## Change in volume per atom and distance to the site's neighbours of point defects in crystals that contain titanium

I calculated the change in volume per atom and distance to the site's neighbours of 12 point defects in crystals that contain titanium with SevenNet-0+D3(BJ), running SevenNet 0.13.0, and set out the values in the table below.

| crystal | crystal structure | defect | change in volume (%) | mean distance to neighbours (Å) |
|---|---|---|---|---|
| TiSn2Se6 | P-3m1 | Sb-doped, cell of 36 atoms | −0.03 | 2.73 |
| BaSr7Ti8O24 | Pm-3m | Y-doped, cell of 40 atoms | −0.69 | 2.68 |
| ZrTiPb2O6 | Pmm2 | 8.33% P | 7.06 | 2.66 |
| HfTiSn2S8 | P3m1 | In-doped, cell of 36 atoms | 0.17 | 2.61 |
| ZrHfTi2S8 | P2/m | 6.25% Cl | 0.18 | 2.58 |
| BaTiO3 | Amm2 | 16.7% Cl | 11.57 | 2.42 |
| TiAsCl | P3m1 | 25% S, −1% biaxial strain in the (0001) plane | 2.44 | 2.42 |
| MgTiO3 | R-3 | 4.17% N | 0.67 | 2.04 |
| TiSi6C7 | R3m | 14.3% B | 3.25 | 2.04 |
| TiGeO4 | Cmmm | 12.5% N | 1.73 | 1.97 |
| ZrHf2TiO8 | P-42m | N-doped, cell of 24 atoms | 0.31 | 1.89 |
| Mg2TiO4 | Imma | Al-doped, cell of 28 atoms | −1.34 | 1.82 |

The change in volume per atom ranges from −1.34 % for Al-doped Mg2TiO4 to 11.57 % for BaTiO3 with 16.7% Cl. For these crystals, distance to the site's neighbours and change in volume per atom seem to vary independently of one another. The distance to the site's neighbours hardly distinguishes Y-doped BaSr7Ti8O24 from ZrTiPb2O6 with 8.33% P, being 2.68 Å and 2.66 Å respectively. Their change in volume per atom does: −0.69 % for Y-doped BaSr7Ti8O24, 7.06 % for ZrTiPb2O6 with 8.33% P.